Each row of the table is one of 7 films that contain zinc, and the columns give the ionisation energy and minimum direct gap. All values come from calculations with PBE+U, run in VASP 6.6.1. All crystal structures in this set come from an earlier relaxation with PBEsol.

```
crystal         crystal structure    film  ionisation energy (eV)  minimum direct gap (eV)
ZnSnO3(001)                  C2/m  11.8 Å                    7.82                      1.9
ZnO(10-10)               wurtzite  11.2 Å                    6.18                      1.4
Zn2SeS(100)                Pmn2_1   7.8 Å                    6.14                      2.7
ZnCdO2(100)                Pmn2_1  10.2 Å                    5.98                      1.0
ZnSe(10-10)              wurtzite  10.3 Å                    5.86                      2.1
Mg2Zn3Te5(010)                R3m   4.4 Å                    5.71                      2.8
Mg2ZnO3(11-20)              P-3m1   9.0 Å                    4.86                      1.7
```

The largest minimum direct gap in the table belongs to Mg2Zn3Te5(010), at 2.8 eV. The smallest belongs to ZnCdO2(100), at 1.0 eV. The minimum direct gap does not follow the ionisation energy in any clear way here.

For the 4 crystals in the table that contain oxygen, the minimum direct gap averages 1.5 eV, while the remaining crystals average 2.5 eV. ZnO(10-10) and Zn2SeS(100) have nearly the same ionisation energy (6.18 eV and 6.14 eV), but clearly different values of the minimum direct gap: 1.4 eV and 2.7 eV.